# Minimum optical phonon frequency, mean nearest-neighbour distance and bulk modulus for a set of crystals that contain titanium

The table below gives the minimum optical phonon frequency, mean nearest-neighbour distance and bulk modulus of 15 crystals that contain titanium. All values were calculated with LDA in SIESTA 5.4.2.

| crystal | structure | min. optical phonon at Γ (cm⁻¹) | mean nearest-neighbour distance (Å) | bulk modulus (GPa) |
|---|---|---|---|---|
| TiVN2 | P-3m1 | 250.71 | 2.0666 | 327.3 |
| TiNbMo2 | C2/m | 174.15 | 2.6856 | 221.7 |
| SrTiO3 | I4/mcm | 40.00 | 2.0724 | 197.7 |
| TiTaSi2 | P-6m2 | 134.83 | 2.6316 | 175.2 |
| TiNiGe | half-Heusler | 255.34 | 2.4045 | 167.3 |
| TiZn2 | cubic Laves | 103.45 | 2.5946 | 150.1 |
| TiSiO4 | F-43m | -43.53 | 1.6478 | 121.9 |
| Ti3Pb2S2 | R-3m | 59.12 | 2.5194 | 76.7 |
| Ti2IBrN2 | Pmm2 | 62.93 | 2.2146 | 62.4 |
| TiSnSe2S2 | P2/m | 56.17 | 2.5112 | 49.9 |
| ZrTiSe2S2 | P3m1 | 31.24 | 2.5129 | 45.8 |
| HfTiS4 | P-3m1 | 37.16 | 2.4544 | 44.0 |
| TiSnSe3S | Cm | 51.25 | 2.5336 | 40.8 |
| TiSnCl6 | Fm-3m | -54.63 | 2.3659 | 37.5 |
| TiSnBr6 | Fm-3m | -65.04 | 2.5214 | 31.5 |

The highest bulk modulus in the table belongs to TiVN2, at 327.3 GPa. The lowest belongs to TiSnBr6, at 31.5 GPa. There is a tendency for the bulk modulus to be higher when the minimum optical phonon frequency is higher. One exception is Ti2IBrN2. Its minimum optical phonon frequency is higher than that of SrTiO3 (62.93 cm⁻¹ against 40.00 cm⁻¹), and still its bulk modulus, at 62.4 GPa, is lower than that of SrTiO3, at 197.7 GPa. If we separate the 4 crystals that contain tin from the rest, their mean bulk modulus is 39.9 GPa, against 144.6 GPa for the rest.

Read the phonon frequencies in the table with care. A negative value denotes an imaginary frequency, and this tells us that the structure is not stable in this form. Keep in mind that such calculations cannot tell us whether every one of these crystals can actually be made. Some are known only on paper.